The table lists the density of states near the Fermi level and volume per atom of 9 crystals that contain tin, which I calculated with LDA in CP2K.

| crystal | DOS within 0.2 eV of the Fermi level (states/eV per atom) | volume per atom (Å³) |
|---|---|---|
| Si3GeSn2 (Cm) | 0.1 | 23.756 |
| AlCu2Sn3 (Fmm2) | 0.4 | 18.357 |
| Ni2CuSn (F-43m) | 0.5 | 12.505 |
| GeSn2C (P6_3mc) | 0.2 | 20.806 |
| SnP (I4mm) | 0.2 | 21.257 |
| Si4SnC (Imm2) | 0.2 | 17.739 |
| GeSn4C5 (R3m) | 0.3 | 14.718 |
| TiSnS4 (P2/m) | 0.2 | 19.505 |
| TiMoSnC (Pmm2) | 1.1 | 16.890 |

Of all entries, TiMoSnC shows the highest density of states near the Fermi level, at 1.1 states/eV per atom, while the lowest density of states near the Fermi level belongs to Si3GeSn2, at 0.1 states/eV per atom. Most crystals with a larger volume per atom have a lower density of states near the Fermi level. Compared with Si4SnC, AlCu2Sn3 has a larger volume per atom (18.357 Å³ against 17.739 Å³) and still a density of states near the Fermi level that is higher (0.4 states/eV per atom against 0.2 states/eV per atom).